For 10 crystals with the wurtzite structure, the table gives the volume per atom and band gap. These values come from calculations with optB86b-vdW, carried out in VASP 6.6.1. The mean atomic mass comes straight from the formula and is not an outcome of the calculations.

\begin{tabular}{lrrr}
\hline
crystal & volume per atom (Å³) & mean atomic mass (u) & band gap (eV) \\
\hline
InAs & 29.0 & 94.9 & 0.00 \\
NbN & 13.3 & 53.5 & 0.00 \\
SiGe & 21.9 & 50.4 & 0.39 \\
ZnO & 12.1 & 40.7 & 0.77 \\
BP & 11.7 & 20.9 & 1.06 \\
CdS & 25.4 & 72.2 & 1.06 \\
ZnTe & 28.8 & 96.5 & 1.13 \\
BAs & 13.9 & 42.9 & 1.14 \\
AlAs & 23.3 & 51.0 & 1.68 \\
MgO & 11.9 & 20.2 & 3.52 \\
\hline
\end{tabular}

As a rule, though not a strict one, the crystals with a larger volume per atom are also those with a higher mean atomic mass. The tendency does not always hold. For SiGe the volume per atom is 21.9 Å³, for NbN it is 13.3 Å³. The mean atomic mass of SiGe is 50.4 u, which is lower than the 53.5 u of NbN. The volume per atom spans from 11.7 Å³ for BP up to 29.0 Å³ for InAs.